Crystals that contain arsenic: static permittivity, shear modulus and electronic permittivity

Listed here are 7 crystals that contain arsenic with their static permittivity, shear modulus and electronic permittivity. The values come from calculations with r2SCAN, run in the unnamed code.

```
crystal             static relative permittivity  shear modulus (GPa)  electronic relative permittivity
ZnSiAs2 (I-42d)                             12.6                   49                             10.99
Al2AsP (P3m1)                                9.9                   47                              7.76
AlAs (zinc blende)                          10.2                   45                              8.22
CsBa2AsBr2 (P-6m2)                          10.6                   11                              4.37
Al4As3P (Amm2)                              10.0                   47                              7.98
Al5Sb4As (I-4)                              11.4                   35                              9.93
Ga2AsP (P-4m2)                              12.4                   53                             10.36
```

The electronic permittivity ranges from 4.37 for CsBa2AsBr2 to 10.99 for ZnSiAs2. Crystals with a higher electronic permittivity tend to have a higher static permittivity as well. Compared with CsBa2AsBr2, Al4As3P has a higher electronic permittivity, 7.98 against 4.37. Even so, its static permittivity of 10.0 is lower than that of CsBa2AsBr2, 10.6.